# Elastic constant C33, minimum optical phonon frequency, elastic constant C44 and longitudinal speed of sound for a set of crystals that contain magnesium

This section collects elastic constant C33, minimum optical phonon frequency, elastic constant C44 and longitudinal speed of sound for 11 crystals that contain magnesium. The values are results of MACE-MPA-0 calculations carried out with MACE.

| crystal | structure | C33 (GPa) | min. optical phonon at Γ (cm⁻¹) | C44 (GPa) | longitudinal speed of sound (km/s) |
|---|---|---|---|---|---|
| MgHfAl2O6 | P-3m1 | 186.70 | 109.0 | 102.92 | 6.8 |
| MgHfAl2O6 | R3 | 259.03 | 182.9 | 85.98 | 7.1 |
| MgAlGa3CdO8 | R3m | 281.44 | 122.3 | 58.04 | 6.8 |
| MgSiN2 | R3m | 361.53 | 179.4 | 37.77 | 8.6 |
| Mg4BeSe5 | I-4 | 71.69 | 88.1 | 29.99 | 5.0 |
| Mg4Bi2O | I4/mmm | 82.61 | 54.7 | 22.03 | 3.5 |
| SrMgTe2 | P4/mmm | 80.12 | -87.1 | 18.49 | 3.9 |
| MgSnS2 | P4/mmm | 89.90 | -40.7 | 17.06 | 4.7 |
| Mg3Zn2CdSe6 | P31m | 81.24 | 49.5 | 16.22 | 4.2 |
| Mg2Hg2SeS3 | R3m | 82.16 | 21.8 | 13.72 | 3.8 |
| Mg6CdTe5Se2 | R3m | 67.01 | 18.4 | 11.04 | 3.8 |

When the crystals are compared pairwise, the one with the higher minimum optical phonon frequency mostly has the higher elastic constant C44 too. Not every pair follows the rule. For Mg2Hg2SeS3 the minimum optical phonon frequency is 21.8 cm⁻¹ and for SrMgTe2 it is -87.1 cm⁻¹, yet the elastic constant C44 of Mg2Hg2SeS3 (13.72 GPa) is lower than that of SrMgTe2 (18.49 GPa).

The phonon frequencies below include a sign convention that is worth keeping in mind. An imaginary frequency is written as a negative number, and it shows that the structure is not stable in this form.